For 11 sheets that contain molybdenum we list here the electron affinity and ionisation energy, which were obtained from calculations with LDA, carried out in GPAW 26.7.0. Before these calculations were made, the structures had been relaxed with a different method, r2SCAN+D3(BJ).

```
crystal	form	electron affinity (eV)	ionisation energy (eV)
WMoSe3S	2 layers	3.989	5.11
WMoTe4	single layer	4.024	5.09
WMoSe4	single layer	4.025	5.50
Mo2Se3S	2 layers	4.141	5.14
MoTeSe	2 layers	4.160	5.19
Mo2SeS3	2 layers	4.240	5.26
WMoSe2S2	single layer	4.249	5.75
W2MoS6	single layer	4.370	6.06
WMoS4	2 layers	4.441	5.67
MoS2	3 layers	4.579	5.64
CdMoTeO6	2 layers	5.255	8.14
```

The electron affinities range from 3.989 eV for WMoSe3S up to 5.255 eV for CdMoTeO6. Comparing the electron affinity with the ionisation energy, one finds that the two mostly rise together, a larger electron affinity going with a higher ionisation energy in most of the table. A departure from this tendency is seen for MoTeSe and WMoSe4. Of the two, MoTeSe has the larger electron affinity, 4.160 eV compared with 4.025 eV, whereas its ionisation energy, 5.19 eV, is lower than the 5.50 eV of WMoSe4. Grouping the crystals shows a mean electron affinity of 4.134 eV for the 6 that contain selenium, set against 4.534 eV for all the others.